# Crystals that contain scandium: shear modulus and minimum optical phonon frequency

The table below lists the shear modulus and minimum optical phonon frequency of 9 crystals that contain scandium. All values were calculated with PBEsol in VASP.

```
crystal           shear modulus (GPa)  min. optical phonon at Γ (cm⁻¹)
YSc2AlN4 (P2/m)                 137.6                           -88.98
Sc3AlInN5 (Cm)                  141.1                            46.62
Y3Sc2AlN6 (P2/m)                120.3                            53.32
Y2Sc4InN7 (I4mm)                127.6                            85.44
LiScO2 (Pnma)                    45.5                            94.81
LuScInN3 (I4mm)                 125.8                           102.40
Ca2ScBiO6 (R-3)                  66.5                           104.12
ScCoSn (Fmmm)                    22.8                           104.31
Y2ScAlN4 (R3m)                  113.8                           117.04
```

The highest minimum optical phonon frequency in the table is found for Y2ScAlN4 (117.04 cm⁻¹), and the lowest minimum optical phonon frequency for YSc2AlN4 (-88.98 cm⁻¹). In general, the minimum optical phonon frequency tends to be lower where the shear modulus is higher. This is a tendency, not a strict rule. The trend does not hold everywhere. Compared with LiScO2, Y2ScAlN4 has a higher shear modulus (113.8 GPa against 45.5 GPa), but its minimum optical phonon frequency is higher (117.04 cm⁻¹ against 94.81 cm⁻¹). For the 4 crystals that contain aluminium, the minimum optical phonon frequency averages 32.00 cm⁻¹. The remaining crystals average 98.22 cm⁻¹. By convention, imaginary phonon frequencies are listed here as negative numbers. If one of them appears, it is concluded that the structure is not stable in the form given.